Table of calculated electron affinity, ionisation energy, mean nearest-neighbour distance and band gap for sheets that contain bismuth

For 12 sheets that contain bismuth, the electron affinity, ionisation energy, mean nearest-neighbour distance and band gap were calculated with r2SCAN. The calculations were performed with VASP, and the results are collected in the table.

| crystal | electron affinity (eV) | ionisation energy (eV) | mean nearest-neighbour distance (Å) | band gap (eV) |
|---|---|---|---|---|
| BiCl3 | 4.2 | 8.0 | 2.73 | 3.807 |
| Bi2S2O | 3.2 | 5.5 | 2.38 | 2.294 |
| CdBi2Se4 | 4.9 | 6.0 | 2.85 | 1.113 |
| Bi5SbSe9 | 5.0 | 6.0 | 2.87 | 0.966 |
| BaBi2Te4 | 4.6 | 6.0 | 3.20 | 1.407 |
| BiBr3 | 4.1 | 7.5 | 2.88 | 3.380 |
| BiSbI6 | 3.9 | 6.5 | 3.05 | 2.572 |
| Bi5SbTe9 | 4.4 | 5.5 | 3.08 | 1.085 |
| Bi2Sb4Te3Se6 | 4.7 | 5.7 | 2.87 | 0.954 |
| CdBi2Te4 | 4.4 | 5.5 | 3.05 | 1.082 |
| BiOF | 2.9 | 7.2 | 2.41 | 4.273 |
| Ge2Bi2Te5 | 4.2 | 5.2 | 3.02 | 1.036 |

The band gaps and electron affinities in the table are broadly anticorrelated: crystals with a larger band gap mostly show a smaller electron affinity. An exception to this trend is BaBi2Te4: its band gap is larger than that of Ge2Bi2Te5 (1.407 eV vs 1.036 eV), yet its electron affinity is larger (4.6 eV vs 4.2 eV). Of the crystals listed, Bi5SbSe9 has the largest electron affinity (5.0 eV) and BiOF the smallest electron affinity (2.9 eV).